**Silicon-doped crystals that contain arsenic: distance to the site's neighbours, density of states near the Fermi level and substitution energy**

Here we compare 14 silicon-doped crystals that contain arsenic. For each one the table gives the distance to the site's neighbours, density of states near the Fermi level and substitution energy. The values come from PBEsol calculations in the unnamed code.

```
crystal     crystal structure                      defect  mean distance to neighbours (Å)  DOS within 0.4 eV of the Fermi level (states/eV per atom)  substitution energy (eV)
Zn2Ni2SbAs               P4mm  Si-doped, cell of 24 atoms                           2.3985                                                      0.402                     -0.01
Ga2SbAs                   R3m  Si-doped, cell of 28 atoms                           2.4148                                                      0.127                      0.88
Ga4Sb3As                P-43m  Si-doped, cell of 32 atoms                           2.4216                                                      0.124                      0.84
GaIn2AsN2                Imm2  Si-doped, cell of 30 atoms                           2.4588                                                      0.111                      0.39
In2SbAs                   R3m  Si-doped, cell of 28 atoms                           2.5660                                                      0.142                      0.89
In8As5N3                I-4m2  Si-doped, cell of 32 atoms                           2.5765                                                      0.251                      1.21
TaNbAsP                  Imm2  Si-doped, cell of 36 atoms                           2.5769                                                      0.247                      0.78
GaAl3As4                P-3m1  Si-doped, cell of 32 atoms                           2.5847                                                      0.303                      0.82
AlAs                NiAs type  Si-doped, cell of 72 atoms                           2.5992                                                      0.256                      1.25
ZrAs                 P6_3/mmc  Si-doped, cell of 32 atoms                           2.6149                                                      0.334                      0.76
V3As2Se3                P-62m  Si-doped, cell of 24 atoms                           2.6798                                                      0.805                      0.54
InMo6As                  Pm-3  Si-doped, cell of 32 atoms                           2.7148                                                      0.528                     -2.08
InAs                rock salt  Si-doped, cell of 32 atoms                           2.8310                                                      0.543                      0.98
Th4AsP3                 Im-3m  Si-doped, cell of 32 atoms                           3.0358                                                      0.686                      1.57
```

Si-doped Zn2Ni2SbAs shows the smallest distance to the site's neighbours, 2.3985 Å. Si-doped Th4AsP3 shows the largest, 3.0358 Å. Crystals with a higher density of states near the Fermi level mostly have a larger distance to the site's neighbours as well. An exception is Si-doped Zn2Ni2SbAs against Si-doped TaNbAsP: Si-doped Zn2Ni2SbAs has the higher density of states near the Fermi level of the two (0.402 states/eV per atom against 0.247 states/eV per atom), yet its distance to the site's neighbours of 2.3985 Å is smaller than that of Si-doped TaNbAsP (2.5769 Å). The 4 crystals that contain antimony have a mean distance to the site's neighbours of 2.4502 Å. The others have a mean of 2.6672 Å.